# Crystals that contain cadmium and their computed density and minimum optical phonon frequency

The table below lists density and minimum optical phonon frequency for 17 crystals that contain cadmium, all calculated with AM05 in SIESTA 5.4.2.

\begin{tabular}{lrrr}
\hline
crystal & structure & density (g/cm³) & min. optical phonon at Γ (cm⁻¹) \\
\hline
BaCd2S3 & Cmmm & 4.659 & -35.32 \\
Zn2CdHgS4 & Cm & 5.273 & 25.13 \\
ZnCdO2 & P3m1 & 6.213 & 69.05 \\
CdPbSeS & R3m & 7.351 & 67.66 \\
LiCdAg6 & P4/mmm & 9.476 & 85.61 \\
ZnCd3Te2Se2 & P3m1 & 5.582 & 23.32 \\
ZnCdSe2 & P-4m2 & 5.398 & 46.41 \\
CdO & wurtzite & 6.510 & 57.46 \\
CdSiBi2 & I-42d & 6.852 & 11.70 \\
Cd2NiAuPb2 & F222 & 11.681 & 39.84 \\
CdGeN2 & R-3m & 5.459 & 77.39 \\
Mg2ZnCdO4 & P4/mmm & 5.613 & 106.86 \\
Cd2AuPtPb2 & F222 & 12.803 & 38.70 \\
Cd3PbSe4 & Amm2 & 5.692 & 17.15 \\
Cd3PbTe4 & Amm2 & 5.760 & 10.92 \\
Cd2AgAuPb2 & F222 & 11.281 & 44.54 \\
CdZnS2 & P-4m2 & 4.478 & 62.77 \\
\hline
\end{tabular}

For these crystals, the minimum optical phonon frequency does not follow the density in any consistent way. Although Mg2ZnCdO4 and Cd3PbSe4 share nearly the same density, 5.613 g/cm³ and 5.692 g/cm³, their minimum optical phonon frequencies of 106.86 cm⁻¹ and 17.15 cm⁻¹ are clearly different.

The phonon table uses a common convention, where imaginary frequencies are written with a minus sign. Such a frequency means the structure cannot stay stable in this form.